We calculated the electron affinity, ionisation energy and minimum direct gap of 15 films with (001) faces with HSE06@PBE. The calculations were run in GPAW. The results are in the table. Before these calculations, the structures had been relaxed with a different method, PBE.

| crystal | crystal structure | film | electron affinity (eV) | ionisation energy (eV) | minimum direct gap (eV) |
|---|---|---|---|---|---|
| PbF2(001) | Pnma | 7.8 Å | 2.00 | 7.699 | 5.87 |
| ZrO2(001) | – | 14 Å, O at the surface | 2.10 | 7.140 | 5.19 |
| SrMoO4(001) | I4_1/a | 12.2 Å | 2.92 | 8.390 | 5.47 |
| ZnS2(001) | Pa-3 | 12.0 Å | 3.34 | 5.816 | 2.97 |
| PbS(001) | rock salt | 15.1 Å | 3.46 | 4.740 | 1.28 |
| GeSnO4(001) | I4_1/a | 10.9 Å | 6.63 | 9.238 | 2.65 |
| AgP2(001) | P2_1/c | 14.5 Å | 4.86 | 5.532 | 0.88 |
| MgH2(001) | rutile | 9.0 Å | 1.73 | 6.233 | 5.13 |
| BiSeCl(001) | Pnma | 7.8 Å | 4.04 | 6.521 | 2.55 |
| AgCl(001) | rock salt | 11.2 Å | 4.20 | 6.790 | 3.76 |
| CdAs(001) | Pbca | 4.1 Å | 3.41 | 4.984 | 1.82 |
| BaS(001) | rock salt | 12.9 Å | 1.84 | 4.894 | 3.06 |
| MgF2(001) | rutile | 6.2 Å | 1.82 | 10.187 | 8.37 |
| SrTe2(001) | Pa-3 | 7.9 Å | 3.27 | 5.641 | 2.40 |
| AlGaO3(001) | C2/m | 5.6 Å | 5.07 | 8.409 | 3.54 |

The ionisation energy and the minimum direct gap tend to rise together. A crystal with a higher ionisation energy usually has a larger minimum direct gap too. GeSnO4(001) does not fit the trend when compared with MgH2(001). It has the higher ionisation energy of the two (9.238 eV and 6.233 eV). However, its minimum direct gap is smaller (2.65 eV and 5.13 eV). In the table, the minimum direct gap ranges from 0.88 eV for AgP2(001) to 8.37 eV for MgF2(001). So MgF2(001) has the largest minimum direct gap and AgP2(001) the smallest minimum direct gap.